**Results for crystals of space group P6/mmm: elastic constant C12, elastic constant C13 and elastic constant C11**

The table below lists the elastic constant C12, elastic constant C13 and elastic constant C11 of 10 crystals of space group P6/mmm, which I calculated with PET-MAD-S 1.6 in UPET.

| crystal | C12 (GPa) | C13 (GPa) | C11 (GPa) |
|---|---|---|---|
| Ta | 126.8 | 103.5 | 284.7 |
| Nb | 142.9 | 72.4 | 229.0 |
| La2Al3Ga3Pt4 | 69.0 | 67.8 | 165.8 |
| NaAlAg3 | 43.0 | 36.4 | 108.0 |
| MoO3 | 82.8 | 35.5 | 339.4 |
| WS3 | 44.6 | 34.6 | 167.4 |
| SrSn2 | 55.4 | 16.9 | 53.5 |
| InTlSb4 | 37.4 | 12.5 | 27.7 |
| Li2La | 12.8 | 10.1 | 29.7 |
| YH2Cl | 52.1 | −8.4 | 115.0 |

There was a general tendency for a higher elastic constant C11 to go with a higher elastic constant C12. MoO3 and Nb did not fit this. The elastic constant C11 of MoO3 was higher (339.4 GPa against 229.0 GPa), but its elastic constant C12 was lower, 82.8 GPa against 142.9 GPa.